Computed minimum direct gaps of selected crystals that contain nitrogen

Below are the minimum direct gaps of 10 crystals that contain nitrogen. They were calculated, not measured. The method was optB88-vdW, and the program was SIESTA. Each crystal structure was first relaxed with PBE. The present values were calculated afterwards. The mean atomic mass depends only on the formula. It is not an output of the calculations.

```
crystal,structure,minimum direct gap (eV),mean atomic mass (u)
HfSiN2O,Cc,3.71,50.1
V3Al3N8,R-3m,0.46,24.7
Si2CN4,Aea2,4.35,17.7
Al3P3N8,R-3m,0.59,20.4
Sc4AlN5,R-3m,1.36,27.7
MgHfN2,I-42d,2.67,57.7
Ca3BN3,P4/mmm,0.63,24.7
Nb3Al3N8,R-3m,1.03,33.7
ScGaBN3,P3m1,2.38,27.9
Lu2In3N5,Immm,0.27,76.4
```

The minimum direct gap ranges from 0.27 eV for Lu2In3N5 to 4.35 eV for Si2CN4. Sorting the crystals by mean atomic mass does not put them in any clear order of minimum direct gap. Taken together, the 4 crystals that contain aluminium average 0.86 eV in minimum direct gap. The remaining crystals average 2.33 eV.